Calculated mean nearest-neighbour distance and density for a set of crystals of space group C2/m

Using rev-vdW-DF2 within CP2K 2026.2, we calculated the mean nearest-neighbour distance and density of 11 crystals of space group C2/m. The results are collected in the table. The mean atomic mass is fixed by the chemical formula and therefore does not depend on the calculations.

| crystal | mean atomic mass (u) | mean nearest-neighbour distance (Å) | density (g/cm³) |
|---|---|---|---|
| In2AgAu3 | 154.74 | 2.792 | 12.865 |
| InSe | 96.90 | 2.718 | 5.901 |
| CdPbS2 | 95.93 | 2.747 | 6.622 |
| Zr2W3Si4 | 94.03 | 2.617 | 9.760 |
| ZrTi2Te2Se4 | 84.23 | 2.634 | 5.549 |
| HfPtS4 | 83.64 | 2.456 | 6.706 |
| Ti2Ta2Nb2C3 | 75.50 | 2.144 | 9.162 |
| NbSnS4 | 56.64 | 2.505 | 4.317 |
| TiSeS | 52.97 | 2.463 | 4.288 |
| Sc2Al2InN5 | 32.87 | 2.131 | 5.158 |
| Ca2CdC3N6 | 26.05 | 1.541 | 3.042 |

- In general, the mean atomic mass is higher where the mean nearest-neighbour distance is larger, although the relation is not strict.
- This tendency is not without exceptions. Although NbSnS4 has the larger mean nearest-neighbour distance (2.505 Å against 2.456 Å for HfPtS4), its mean atomic mass of 56.64 u is lower than that of HfPtS4, 83.64 u.
- Although In2AgAu3 and CdPbS2 have nearly the same mean nearest-neighbour distance (2.792 Å and 2.747 Å), their mean atomic mass differs clearly, at 154.74 u and 95.93 u.